Calculated elastic constant C44, elastic constant C11 and Fermi velocity of crystals of space group P4/mmm that contain ruthenium

The table below lists the calculated elastic constant C44, elastic constant C11 and Fermi velocity of 11 crystals of space group P4/mmm that contain ruthenium, obtained with PBEsol in the unnamed code.

```
crystal  C44 (GPa)  C11 (GPa)  mean Fermi velocity (×10⁵ m/s)
Al2CuRu     108.85     267.63                             6.5
RuW         176.20     592.65                             6.1
PdRuSi2      61.19     322.44                             5.3
Ru2WMo      162.04     540.84                             5.3
TaRu         69.16     413.43                             5.0
Be2PtRu     111.51     389.91                             5.0
NbIrRu2     227.90     461.76                             4.8
NbRu         54.50     331.11                             4.6
PdRu        169.16     432.19                             4.1
AlRu2Mo     126.51     376.45                             3.8
Nb2CoRu      54.51     282.45                             2.9
```

Of all entries, RuW shows the highest elastic constant C11 (592.65 GPa), while Al2CuRu shows the lowest (267.63 GPa). Elastic constant C11 and elastic constant C44 tend to move together here, a higher elastic constant C11 mostly coming with a higher elastic constant C44. Against the tendency, NbRu combines a higher elastic constant C11 than Al2CuRu (331.11 GPa against 267.63 GPa) with an elastic constant C44 that is lower (54.50 GPa against 108.85 GPa).